For this report I calculated the mean nearest-neighbour distance and density of 18 crystals that contain fluorine with PET-MAD-S 1.6, using UPET, and the results are collected in the table. I added the mean atomic mass for comparison. It is taken from the formula and is not an output of the calculations.

| crystal | structure | mean nearest-neighbour distance (Å) | density (g/cm³) | mean atomic mass (u) |
|---|---|---|---|---|
| SrClF | P4/nmm | 2.699 | 4.0 | 47 |
| SrAgSeF | P4/nmm | 2.643 | 6.0 | 73 |
| CsSrF3 | cubic perovskite | 2.579 | 4.3 | 56 |
| CsPbF3 | R3c | 2.498 | 6.0 | 79 |
| Cs2CdPbF6 | Fm-3m | 2.457 | 5.8 | 70 |
| Na3ScBr4F2 | I4/mmm | 2.435 | 2.3 | 47 |
| SrCaF4 | R-3m | 2.389 | 3.8 | 34 |
| LiAgF2 | P4/mmm | 2.341 | 4.8 | 38 |
| KPdF3 | cubic perovskite | 2.297 | 4.4 | 41 |
| K3MgCd2F9 | P-3m1 | 2.247 | 3.9 | 36 |
| RbMg2TlF6 | P4/mmm | 2.199 | 5.6 | 45 |
| KIF4 | I4/mcm | 2.171 | 3.5 | 40 |
| Rb4NbGaF12 | P-3m1 | 2.097 | 4.0 | 41 |
| IrF3 | R-3c | 2.013 | 8.6 | 62 |
| Nb2O2F3 | C2/c | 2.009 | 5.1 | 39 |
| TlAsF6 | R-3 | 1.899 | 5.4 | 49 |
| MgTiF6 | R-3 | 1.882 | 2.7 | 23 |
| RbNaBeF4 | P6_3 | 1.828 | 2.8 | 28 |

There is a rough trend in the table. The crystals with a higher mean atomic mass usually also have a higher density. I noticed at least one case that does not fit. With 47 u, the mean atomic mass of Na3ScBr4F2 is higher than the 38 u of LiAgF2, but the density of Na3ScBr4F2 is lower, at 2.3 g/cm³ against 4.8 g/cm³. Although the atoms of Na3ScBr4F2 are heavier, it is less dense than LiAgF2 because they take up more room, 34.713 Å³ per atom against 13.118 Å³. Since density is the mean atomic mass over the volume per atom, this fully explains the difference. The density ranges from 2.3 g/cm³ for Na3ScBr4F2 to 8.6 g/cm³ for IrF3. Calculations of this kind say nothing about whether all of these crystals can be made, and a few of them have only been described on paper.